## A table of surface energy and mean nearest-neighbour distance for films with (100) faces

The table lists the surface energy and mean nearest-neighbour distance of 9 films with (100) faces, calculated with MEAM in LAMMPS.

| crystal | crystal structure | film | surface energy (J/m²) | mean nearest-neighbour distance (Å) |
|---|---|---|---|---|
| TiAl3(100) | I4/mmm | 5.8 Å | 1.5 | 2.8151 |
| VPd3(100) | I4/mmm | 7.6 Å | 2.2 | 2.6808 |
| FeCo(100) | C2/m | 4.2 Å | 2.5 | 2.4104 |
| NiCu5(100) | C2/m | 11.3 Å | 1.4 | 2.4884 |
| CuPd3(100) | I4/mmm | 3.8 Å | 1.6 | 2.5309 |
| Al5Ni(100) | C2/m | 6.7 Å | 0.6 | 2.6552 |
| PtMo(100) | Pmma | 11.2 Å | 2.3 | 2.6879 |
| Cu5Pd(100) | C2/m | 19.0 Å | 1.0 | 2.5174 |
| Ni3Cu(100) | I4/mmm | 3.5 Å | 1.7 | 2.4423 |

Among these crystals, the mean nearest-neighbour distance is largest for TiAl3(100) (2.8151 Å) and smallest for FeCo(100) (2.4104 Å). Between the mean nearest-neighbour distance and the surface energy of these crystals there is no clear connection.